**Computed mean nearest-neighbour distance, lattice parameter c, band gap and formation energy for crystals of space group I-42d that contain sulfur**

We report the calculated mean nearest-neighbour distance, lattice parameter c, band gap and formation energy of 13 crystals of space group I-42d that contain sulfur. All values come from HSE06 runs in the unnamed plane-wave code.

| crystal | mean nearest-neighbour distance (Å) | c (Å) | band gap (eV) | formation energy (eV/atom) |
|---|---|---|---|---|
| NaInS2 | 2.55 | 10.502 | 3.09 | -1.0014 |
| InAgS2 | 2.50 | 11.351 | 1.52 | -0.5652 |
| LiInS2 | 2.45 | 11.219 | 3.30 | -1.0775 |
| Ga2GeS | 2.43 | 11.375 | 1.46 | -0.3619 |
| Ga2SiS | 2.40 | 11.271 | 2.09 | -0.3224 |
| CuInS2 | 2.38 | 11.188 | 1.29 | -0.6429 |
| AgGaS2 | 2.36 | 10.463 | 2.23 | -0.6444 |
| GaAuS2 | 2.35 | 10.647 | 1.00 | -0.4546 |
| AlAgS2 | 2.34 | 10.388 | 3.14 | -0.9093 |
| AlAuS2 | 2.33 | 10.582 | 1.90 | -0.7125 |
| GaCuS2 | 2.30 | 10.533 | 2.15 | -0.7380 |
| AgBS2 | 2.10 | 8.548 | 3.01 | -0.3245 |
| LiBS2 | 2.05 | 8.216 | 3.36 | -0.8925 |

The lattice parameter c spans from 8.216 Å for LiBS2 to 11.375 Å for Ga2GeS. In most cases, the lattice parameter c is larger where the mean nearest-neighbour distance is larger. Compared with Ga2SiS, NaInS2 has a larger mean nearest-neighbour distance, 2.55 Å against 2.40 Å, and nevertheless a smaller lattice parameter c, 10.502 Å against 11.271 Å. Another counterexample involves AgGaS2 and AlAuS2. Although AgGaS2 has the larger mean nearest-neighbour distance of the two (2.36 Å against 2.33 Å), its lattice parameter c of 10.463 Å is smaller than the value of 10.582 Å for AlAuS2.